This table contains 11 tantalum-doped crystals with their substitution energy and distance to the site's neighbours, calculated with PET-OMAD-S in UPET 0.3.1.

```
crystal      crystal structure                                                               defect  substitution energy (eV)  mean distance to neighbours (Å)
Nb3In                    Pm-3n                                           Ta-doped, cell of 32 atoms                      0.10                            3.053
Zr4HfN4                   I4/m                                           Ta-doped, cell of 36 atoms                      0.88                            2.215
ZrHfN2                  P4/mmm                                           Ta-doped, cell of 32 atoms                      1.66                            2.258
NbTe2                        –                                    Ta-doped, sheet, cell of 36 atoms                      0.28                            2.781
ZrHfMo4                  F-43m                                           Ta-doped, cell of 24 atoms                      0.47                            3.121
Zr6In2Co                 P-62m                                           Ta-doped, cell of 27 atoms                      0.83                            3.134
HfTi3Be4Si4               P2/m                                           Ta-doped, cell of 24 atoms                      0.53                            2.670
WSi2                    I4/mmm  Ta-doped, −3.6% biaxial strain in the (001) plane, cell of 27 atoms                      0.01                            2.589
TiWSi4                    F222                                           Ta-doped, cell of 36 atoms                      0.54                            2.812
Hf                         hcp                                           Ta-doped, cell of 36 atoms                      0.46                            3.092
NbP                     I4_1md                                           Ta-doped, cell of 36 atoms                      0.12                            2.520
```

There is no evident relation between distance to the site's neighbours and substitution energy among these crystals. The largest value of distance to the site's neighbours belongs to Ta-doped Zr6In2Co (3.134 Å), the smallest to Ta-doped Zr4HfN4 (2.215 Å). Each defect is neutral, and its energy is computed for atoms exchanged with the pure elements.